Listed are 10 antimony-doped crystals with their distance to the site's neighbours and change in volume per atom, as calculated with r2SCAN+rVV10 in the unnamed code.

```
crystal	crystal structure	defect	mean distance to neighbours (Å)	change in volume (%)
SnPb3O4	I4mm	Sb-doped, cell of 32 atoms	2.0714	-2.1
InGaZnO4	R3m	Sb-doped, cell of 28 atoms	2.2742	1.9
MoS2	P6_3/mmc	Sb-doped, cell of 24 atoms	2.5189	3.8
AlNi	CsCl type	Sb-doped, cell of 32 atoms	2.5373	2.0
Si3Ge6SnPb2	P31m	Sb-doped, cell of 36 atoms	2.6243	0.1
Mo2TeSeS2	P3m1	Sb-doped, cell of 36 atoms	2.6273	2.5
Mg2InAgS4	I-42m	Sb-doped, cell of 40 atoms	2.7239	2.0
PtTe2	CdI2 type	Sb-doped, cell of 27 atoms	2.9139	2.9
GeTe	R3m	Sb-doped, cell of 32 atoms	2.9348	-0.8
Li2MgBi	P4/mmm	Sb-doped, cell of 32 atoms	3.0382	-0.9
```

Sb-doped Li2MgBi has the largest distance to the site's neighbours in the table, at 3.0382 Å, and Sb-doped SnPb3O4 the smallest, at 2.0714 Å. No consistent connection between change in volume per atom and distance to the site's neighbours appears in the table. Averaged over the 3 crystals that contain tellurium, the distance to the site's neighbours is 2.8253 Å, compared with 2.5412 Å for the rest.